The following table gives degree of spin polarisation near the Fermi level and net spin moment per atom for 11 crystals that contain cobalt. The values were obtained with LDA, as implemented in Quantum ESPRESSO. Before these calculations, all structures had been relaxed with r2SCAN.

| crystal | structure | degree of spin polarisation (%) | net moment per atom (μB) |
|---|---|---|---|
| MnCo | CsCl type | 82 | 2.000 |
| FeCo3 | Cu3Au type | 67 | 1.833 |
| CoO | rock salt | 76 | 1.447 |
| MnCo2Pb | Heusler | 56 | 1.273 |
| MnCo2Sn | Heusler | 77 | 1.256 |
| MnCoPt6 | P4/mmm | 30 | 0.910 |
| Ba2CoWO6 | Fm-3m | 100 | 0.300 |
| CoWPb2O6 | Fm-3m | 100 | 0.300 |
| Co6WMo | P-6m2 | 1 | 0.151 |
| Rb2CoF6 | Fm-3m | 100 | 0.111 |
| Al3CoNiPt | Amm2 | 4 | 0.022 |

The 3 crystals that contain oxygen have a mean degree of spin polarisation near the Fermi level of 92 %. For the others, the mean is 52 %. The net spin moment per atom does not follow the degree of spin polarisation near the Fermi level in any clear way here.